**Calculated volume per atom, electronic permittivity, shear modulus and band gap for crystals of four elements**

The table lists volume per atom, electronic permittivity, shear modulus and band gap for 10 crystals of four elements. All values were calculated with r2SCAN in the unnamed code.

| crystal | structure | volume per atom (Å³) | electronic relative permittivity | shear modulus (GPa) | band gap (eV) |
|---|---|---|---|---|---|
| AlGaIn2P4 | Cm | 22.9 | 9.0 | 43.0 | 1.66 |
| CsRbPb2Cl6 | Pmn2_1 | 32.6 | 3.2 | 8.5 | 3.67 |
| SrBiSbO6 | P312 | 15.3 | 3.7 | 43.2 | 2.28 |
| Al2Ga4As3P3 | P1 | 21.5 | 9.4 | 50.9 | 1.73 |
| Sr2HfGeO6 | Fm-3m | 12.3 | 4.0 | 113.6 | 5.38 |
| Sc2AlInO6 | R3 | 11.1 | 4.1 | 87.8 | 4.54 |
| BaCa3Cl4F4 | I4mm | 19.0 | 2.9 | 21.5 | 6.13 |
| YSc4InN6 | Cm | 12.2 | 8.8 | 134.7 | 1.05 |
| K4IBr2Cl | I4/mmm | 32.7 | 2.7 | 9.4 | 4.59 |
| BeCd3Se2S2 | Cmm2 | 23.7 | 5.9 | 22.4 | 1.76 |

Of all entries, YSc4InN6 shows the highest shear modulus (134.7 GPa) and CsRbPb2Cl6 the lowest (8.5 GPa). Crystals with a larger volume per atom mostly have a lower shear modulus. Against the trend, AlGaIn2P4 has a larger volume per atom than BaCa3Cl4F4, 22.9 Å³ against 19.0 Å³, and a shear modulus that is higher, 43.0 GPa against 21.5 GPa. Split the table into the 3 crystals that contain chlorine and the rest. The mean shear modulus is 13.1 GPa in the first group and 70.8 GPa in the second.